## Calculated change in volume per atom, maximum gap near the Fermi level and distance to the site's neighbours for point defects in crystals that contain oxygen

The table below lists the change in volume per atom, maximum gap near the Fermi level and distance to the site's neighbours of 10 point defects in crystals that contain oxygen, all calculated with r2SCAN in the unnamed code.

```
crystal  crystal structure                      defect  change in volume (%)  max. gap near the Fermi level (eV)  mean distance to neighbours (Å)
Sr3SiO                Pnma   P-doped, cell of 40 atoms                 4.573                               0.748                             2.80
ZnO            zinc blende                     3.7% Pb                 2.258                               0.923                             2.28
Ga2O3                 C2/m  Ca-doped, cell of 30 atoms                 4.213                               2.894                             2.14
Mg2ZnO3              P-3m1                     4.17% N                 0.291                               1.689                             2.07
MoO3                P2_1/c   W-doped, cell of 32 atoms                -0.144                               1.874                             1.94
Na2MoO4             spinel  Nb-doped, cell of 28 atoms                 1.067                               4.442                             1.85
WO3                 P4/nmm   V-doped, cell of 32 atoms                -0.793                               1.346                             1.83
HfO2              P4_2/nmc                      25% Co                -1.887                               2.264                             1.81
BiVO4             I4_1/amd   W-doped, cell of 36 atoms                 2.291                               2.709                             1.77
Cu2O                 Pn-3m   H-doped, cell of 24 atoms                -3.736                               0.931                             1.61
```

P-doped Sr3SiO stands out with the largest change in volume per atom, 4.573 %, whereas the smallest value, -3.736 %, is found for H-doped Cu2O. On the whole, crystals with a larger change in volume per atom also tend to have a larger distance to the site's neighbours, although the trend is not without exceptions. W-doped BiVO4 and W-doped MoO3 go against this tendency: with a change in volume per atom of 2.291 %, W-doped BiVO4 exceeds W-doped MoO3 (-0.144 %) in this respect, yet its distance to the site's neighbours, 1.77 Å, is smaller than that of W-doped MoO3, 1.94 Å. ZnO with 3.7% Pb and W-doped BiVO4 differ little in change in volume per atom, at 2.258 % and 2.291 %, but clearly in distance to the site's neighbours, at 2.28 Å and 1.77 Å.